Below you will find 9 crystals of space group P4/mmm that contain silicon, together with their densities. These numbers were calculated using VASP 6.6.1 and PBEsol. Unlike the other columns, the mean atomic mass is simply worked out from the formula of each crystal.

```json
[
  {"crystal": "Fe2Ni2Ir5Si", "density (g/cm³)": 16.34, "mean atomic mass (u)": 121.8},
  {"crystal": "CdSiSb2", "density (g/cm³)": 7.03, "mean atomic mass (u)": 96.0},
  {"crystal": "NiPtSi4", "density (g/cm³)": 6.98, "mean atomic mass (u)": 61.0},
  {"crystal": "Fe6SiGe", "density (g/cm³)": 8.04, "mean atomic mass (u)": 54.5},
  {"crystal": "AlCo5Si4", "density (g/cm³)": 6.79, "mean atomic mass (u)": 43.4},
  {"crystal": "Ca6SiSnO2", "density (g/cm³)": 3.31, "mean atomic mass (u)": 41.9},
  {"crystal": "AlFe5Si4", "density (g/cm³)": 6.67, "mean atomic mass (u)": 41.9},
  {"crystal": "Ni3RuSi8", "density (g/cm³)": 5.17, "mean atomic mass (u)": 41.8},
  {"crystal": "LaSiB12", "density (g/cm³)": 3.51, "mean atomic mass (u)": 21.2}
]
```

The density ranges from 3.31 g/cm³ for Ca6SiSnO2 up to 16.34 g/cm³ for Fe2Ni2Ir5Si. There is a tendency here: the higher the mean atomic mass, the higher the density. It does not hold for every pair. Not every pair follows this. The density of Ca6SiSnO2 (3.31 g/cm³) is lower than that of Ni3RuSi8 (5.17 g/cm³), even though Ca6SiSnO2 has a higher mean atomic mass, 41.9 u against 41.8 u. You might expect the heavier atoms of Ca6SiSnO2 to make it denser than Ni3RuSi8. It is less dense, however, because its volume per atom is larger (21.048 Å³ against 13.428 Å³). Density is mean atomic mass over volume per atom, so the larger volume wins. If we pick out the 3 crystals that contain iron, their average density is 10.35 g/cm³. For the others, it is 5.46 g/cm³.